**Volume per atom, longitudinal speed of sound and transverse speed of sound: results for crystals of three elements**

This table covers 10 crystals of three elements. Listed are volume per atom, longitudinal speed of sound and transverse speed of sound, calculated at the SevenNet-l3i5 level with SevenNet.

```
crystal           volume per atom (Å³)  longitudinal speed of sound (km/s)  transverse speed of sound (km/s)
CdSn4Se5 (I4/m)                 26.938                               3.547                             1.848
Cd4PbSe5 (C2/m)                 24.869                               3.646                             1.869
Cu2GeSe3 (Cm)                   22.422                               3.770                             1.678
In3As2P (Imm2)                  28.591                               4.052                             2.207
LuTaO4 (Pnc2)                   12.682                               4.632                             2.331
MgSb2O6 (C2/m)                  12.884                               5.346                             2.784
TiNbRu2 (P4/mmm)                15.348                               5.633                             2.176
Ta4Si7Ge (Imm2)                 14.700                               6.160                             3.044
Zr3C2N (I4/mmm)                 12.909                               7.959                             4.590
TiVN2 (P4/mmm)                   9.279                               8.259                             3.863
```

Values of volume per atom range from 9.279 Å³ for TiVN2 to 28.591 Å³ for In3As2P. The table shows a tendency for volume per atom to be smaller where longitudinal speed of sound is higher. Ta4Si7Ge and LuTaO4 run against this tendency. Ta4Si7Ge has the higher longitudinal speed of sound, 6.160 km/s against 4.632 km/s, yet its volume per atom is larger: 14.700 Å³ against 12.682 Å³.